### Calculated values of density, lattice parameter a and Fermi velocity for crystals with the hcp structure

The following table gives calculated values of the density, lattice parameter a and Fermi velocity for 10 crystals with the hcp structure. All calculations were carried out with PBE in GPAW 26.7.0.

| crystal | density (g/cm³) | a (Å) | mean Fermi velocity (×10⁵ m/s) |
|---|---|---|---|
| K | 0.9 | 4.6572 | 7.93 |
| Sr | 2.6 | 4.2561 | 2.69 |
| La | 6.1 | 3.7843 | 3.26 |
| Bi | 11.0 | 3.5206 | 11.89 |
| Sb | 7.4 | 3.4541 | 10.77 |
| Sn | 7.2 | 3.4259 | 12.01 |
| Re | 20.7 | 2.7742 | 5.31 |
| Mo | 9.9 | 2.7569 | 5.02 |
| Ir | 22.0 | 2.7420 | 5.20 |
| Mn | 8.5 | 2.4853 | 3.01 |

In most cases, a crystal with a higher density than another had a smaller lattice parameter a. An exception was found in Re and Mn. Although the density was higher for Re (20.7 g/cm³) than for Mn (8.5 g/cm³), the lattice parameter a of Re was larger: 2.7742 Å against 2.4853 Å. Of all the crystals listed, K had the largest lattice parameter a and Mn the smallest.